**Crystals that contain gallium: formation energy and mean nearest-neighbour distance**

Below are the formation energy and mean nearest-neighbour distance of 8 crystals that contain gallium. The calculations used MACE-MPA-0+D3(BJ) as implemented in MACE.

```
crystal             formation energy (eV/atom)  mean nearest-neighbour distance (Å)
GaIn3Sb4 (Pm)                           −0.058                                 2.74
AlGaIn2Se6 (P-6m2)                      −0.518                                 2.56
Ga2In2As3P (Pm)                         −0.244                                 2.47
Ga4TeSe2S (Cm)                          −0.547                                 2.45
Al2Ga6P7N (Pm)                          −0.417                                 2.26
GaInN2 (P3m1)                           −0.274                                 2.01
AlGaO3 (Pm)                             −2.574                                 1.90
Ca2Al7GaO14 (P1)                        −3.136                                 1.81
```

The mean nearest-neighbour distance is largest for GaIn3Sb4, at 2.74 Å, and smallest for Ca2Al7GaO14, at 1.81 Å. Compared pair by pair, the crystal whose formation energy is higher usually has the larger mean nearest-neighbour distance too. The tendency does not hold for GaInN2 and AlGaIn2Se6. Although GaInN2 has a higher formation energy (−0.274 eV/atom against −0.518 eV/atom), its mean nearest-neighbour distance of 2.01 Å is smaller than the 2.56 Å of AlGaIn2Se6.